### Films with (11-20) faces compared by electron affinity, ionisation energy and band gap

In this section we look at 8 films with (11-20) faces, whose electron affinity, ionisation energy and band gap were calculated with HSE06 in VASP 6.6.1 and are given in the table below.

| crystal | crystal structure | film | electron affinity (eV) | ionisation energy (eV) | band gap (eV) |
|---|---|---|---|---|---|
| BaNiF6(11-20) | R-3m | 3.7 Å | 6.17 | 10.251 | 4.08 |
| MgTiO3(11-20) | R3c | 7.6 Å | 3.28 | 8.037 | 4.76 |
| CdSnO3(11-20) | R3c | 11.1 Å | 5.25 | 7.476 | 2.22 |
| CsIBr2(11-20) | R-3m | 9.6 Å | 3.72 | 6.575 | 2.86 |
| Hf2CN4(11-20) | P-3m1 | 7.0 Å | 2.59 | 5.691 | 3.10 |
| CuScO2(11-20) | R-3m | 9.6 Å | 1.44 | 5.061 | 3.62 |
| MgZn2P2(11-20) | P-3m1 | 9.8 Å | 3.68 | 4.959 | 1.28 |
| ScBN2(11-20) | P3m1 | 6.1 Å | 1.27 | 3.205 | 1.94 |

The table suggests that the band gap generally follows the ionisation energy: crystals whose ionisation energy is higher mostly have a band gap that is larger too. The tendency does not hold for CdSnO3(11-20) and CuScO2(11-20). With a higher ionisation energy (7.476 eV against 5.061 eV), CdSnO3(11-20) still has a smaller band gap (2.22 eV against 3.62 eV). Of the crystals in the table, MgTiO3(11-20) has the largest band gap, 4.76 eV, and MgZn2P2(11-20) the smallest, 1.28 eV.